## Crystals that contain beryllium: Grüneisen parameter, heat capacity at 300 K and mean nearest-neighbour distance

The following table collects the Grüneisen parameter, heat capacity at 300 K and mean nearest-neighbour distance for 8 crystals that contain beryllium. Every entry comes from a calculation with LDA in VASP.

\begin{tabular}{lrrrr}
\hline
crystal & structure & Grüneisen parameter at 300 K & isobaric heat capacity at 300 K (J/(K·mol of atoms)) & mean nearest-neighbour distance (Å) \\
\hline
Be5Pt & F-43m & 1.59 & 17 & 2.1995 \\
Be5Co & F-43m & 1.41 & 17 & 2.1209 \\
Be5Pd & F-43m & 1.54 & 17 & 2.2029 \\
BeSe & zinc blende & 0.84 & 20 & 2.2054 \\
ZnBe3Se4 & P-43m & 0.85 & 21 & 2.2440 \\
BePd & CsCl type & 1.94 & 22 & 2.4054 \\
ZnBeSe2 & P-4m2 & 0.85 & 22 & 2.2747 \\
Zn3BeSe4 & P-43m & 0.82 & 23 & 2.3013 \\
\hline
\end{tabular}

The mean nearest-neighbour distance ranges from 2.1209 Å for Be5Co up to 2.4054 Å for BePd. As a rule, heat capacity at 300 K and mean nearest-neighbour distance move together in this table. A higher heat capacity at 300 K tends to come with a larger mean nearest-neighbour distance, though not in every case. A departure from this is found for Zn3BeSe4 and BePd. Although the heat capacity at 300 K of Zn3BeSe4 is higher (23 J/(K·mol of atoms) versus 22 J/(K·mol of atoms)), its mean nearest-neighbour distance is smaller (2.3013 Å versus 2.4054 Å).